### Calculated change in volume per atom, maximum gap near the Fermi level and distance to the site's neighbours of point defects in crystals that contain aluminium

This table covers 6 point defects in crystals that contain aluminium. Its columns give the change in volume per atom, maximum gap near the Fermi level and distance to the site's neighbours, computed with PBE+D3(BJ) using Quantum ESPRESSO.

```
crystal,crystal structure,defect,change in volume (%),max. gap near the Fermi level (eV),mean distance to neighbours (Å)
AlGa3Sb4,P-43m,25% Ge,-4.98,0.364,2.474
Al4TeSeS2,P3m1,25% Zn,-1.31,0.233,2.334
Al2AsP,P-4m2,25% S,-0.61,1.133,2.433
AlBPN,P-6m2,"C-doped, cell of 48 atoms",0.07,0.370,1.927
Al2SeS,P-6m2,"Sb-doped, cell of 32 atoms",1.28,0.421,2.677
AlN,wurtzite,"25% C, −0.5% biaxial strain in the (0001) plane",4.23,2.243,1.994
```

The change in volume per atom and the maximum gap near the Fermi level tend to move together. A larger change in volume per atom usually comes with a larger maximum gap near the Fermi level. There can be exceptions. Compare Al4TeSeS2 with 25% Zn with AlGa3Sb4 with 25% Ge. The change in volume per atom is −1.31 % for Al4TeSeS2 with 25% Zn and −4.98 % for AlGa3Sb4 with 25% Ge. The maximum gap near the Fermi level is 0.233 eV for Al4TeSeS2 with 25% Zn and 0.364 eV for AlGa3Sb4 with 25% Ge. So here the trend breaks, since the maximum gap near the Fermi level of Al4TeSeS2 with 25% Zn is smaller. In the table, AlN with 25% C has the largest change in volume per atom. That value is 4.23 %. At the other end sits AlGa3Sb4 with 25% Ge, with −4.98 %.